### Calculated values of mean nearest-neighbour distance and elastic constant C12 for crystals of space group P4mm that contain ruthenium

Calculations with PBEsol in the unnamed code yield the mean nearest-neighbour distance and elastic constant C12 for 11 crystals of space group P4mm that contain ruthenium. These values make up the table.

\begin{tabular}{lrr}
\hline
crystal & mean nearest-neighbour distance (Å) & C12 (GPa) \\
\hline
CuRuMo2 & 2.6138 & 262.68 \\
ZnPdRuPb & 2.7035 & 133.98 \\
NbAlNiRu & 2.5634 & 153.71 \\
HfTaNbRu3 & 2.7128 & 158.00 \\
TiTaNbRu3 & 2.6549 & 146.15 \\
IrRuSiGe & 2.5368 & 129.58 \\
TaAlNiRu & 2.5746 & 148.33 \\
PtRhRu2 & 2.6466 & 119.59 \\
TiTaAlRu & 2.6882 & 92.76 \\
ZrTaNbRu3 & 2.7074 & 154.36 \\
NbAlPtRu & 2.6114 & 145.36 \\
\hline
\end{tabular}

Of all crystals in the table, CuRuMo2 has the highest elastic constant C12, at 262.68 GPa. The lowest elastic constant C12 belongs to TiTaAlRu, at 92.76 GPa. No clear trend links the elastic constant C12 to the mean nearest-neighbour distance here. Similar mean nearest-neighbour distances need not mean similar elastic constants C12. For CuRuMo2 and NbAlPtRu the mean nearest-neighbour distance is 2.6138 Å and 2.6114 Å, while the elastic constant C12 is 262.68 GPa and 145.36 GPa.